Distance to the site's neighbours, substitution energy and density of states near the Fermi level across bismuth-doped crystals

This entry collects the distance to the site's neighbours, substitution energy and density of states near the Fermi level of 13 bismuth-doped crystals. All values come from r2SCAN calculations run in VASP.

```
crystal   crystal structure                      defect  mean distance to neighbours (Å)  substitution energy (eV)  DOS within 0.4 eV of the Fermi level (states/eV per atom)
Ti2NbN3              I4/mmm  Bi-doped, cell of 30 atoms                           2.3117                       7.6                                                       0.43
HfTi3C3N                R3m  Bi-doped, cell of 32 atoms                           2.3834                       8.5                                                       0.16
ZrC               rock salt  Bi-doped, cell of 32 atoms                           2.4695                       7.8                                                       0.22
Ta3CN2                  R32  Bi-doped, cell of 24 atoms                           2.4859                       6.2                                                       0.27
TaW2MoN4              P-3m1  Bi-doped, cell of 32 atoms                           2.5011                       6.4                                                       0.42
Si2GeC                 P3m1  Bi-doped, cell of 36 atoms                           2.5341                       3.0                                                       0.21
Si5GeSn2                R3m  Bi-doped, cell of 32 atoms                           2.7147                       1.1                                                       0.13
Nb4Al2CN              P-3m1  Bi-doped, cell of 32 atoms                           2.7205                       5.7                                                       0.39
Cu3SbSe4              I-42m  Bi-doped, cell of 32 atoms                           2.7410                       0.0                                                       0.40
Ti2Si3Ge                 P2  Bi-doped, cell of 36 atoms                           2.8239                       2.0                                                       0.33
GeSb2Te4               R-3m  Bi-doped, cell of 28 atoms                           3.1227                      -0.5                                                       0.43
Sb                     R-3m  Bi-doped, cell of 32 atoms                           3.2235                       0.0                                                       0.18
Na2CdPb               F-43m  Bi-doped, cell of 32 atoms                           3.3446                       0.4                                                       0.22
```

The substitution energy ranges from -0.5 eV for Bi-doped GeSb2Te4 to 8.5 eV for Bi-doped HfTi3C3N. Sorting the table by substitution energy shows the distance to the site's neighbours changing in the opposite direction in most cases, if not in all. Not every pair follows it, however. For Bi-doped Na2CdPb the substitution energy is 0.4 eV and for Bi-doped GeSb2Te4 it is -0.5 eV, so Bi-doped Na2CdPb has the higher substitution energy, but its distance to the site's neighbours of 3.3446 Å is larger than the 3.1227 Å found for Bi-doped GeSb2Te4. Separating out the 5 crystals that contain nitrogen gives a mean substitution energy of 6.9 eV for that group and 1.7 eV for the remainder.

The defects are neutral, and their energies refer to atoms exchanged with the pure elements.